For 11 crystals that contain aluminium, the Fermi velocity and Drude plasma energy were calculated with PBEsol, using Quantum ESPRESSO 7.5, and the results are collected in the following table.

| crystal | structure | mean Fermi velocity (×10⁵ m/s) | Drude plasma energy (eV) |
|---|---|---|---|
| TiAlCoNi | P4mm | 2.61 | 4.3 |
| TiAl | WC type | 2.95 | 4.7 |
| TaAlCoRu | P4mm | 2.95 | 3.7 |
| TiAl | NiAs type | 3.06 | 4.9 |
| Ti2AlC | R3m | 4.08 | 3.6 |
| AlGaRu2 | Heusler | 5.07 | 7.1 |
| AlInP2 | R-3m | 5.83 | 5.5 |
| TaAl3 | P4/mmm | 6.09 | 5.8 |
| Al3Ni | Cu3Au type | 7.16 | 7.4 |
| AlAg | P4/mmm | 9.14 | 8.4 |
| AlPt | I4_1/amd | 9.93 | 6.0 |

At one end of the range lies AlPt, whose Fermi velocity of 9.93 ×10⁵ m/s is the highest in the table. At the other end lies TiAlCoNi, with 2.61 ×10⁵ m/s. As a rule, though not without exceptions, the Drude plasma energy is higher for those crystals whose Fermi velocity is higher. Exceptions do occur. For Ti2AlC, a Fermi velocity of 4.08 ×10⁵ m/s is found together with a Drude plasma energy of 3.6 eV, and for TiAl (WC type), a Fermi velocity of 2.95 ×10⁵ m/s together with a Drude plasma energy of 4.7 eV. Thus Ti2AlC has the higher Fermi velocity, but its Drude plasma energy is lower. The table may be divided into the 4 crystals that contain titanium and the others. The mean Fermi velocity is 3.17 ×10⁵ m/s in the first group and 6.60 ×10⁵ m/s in the second.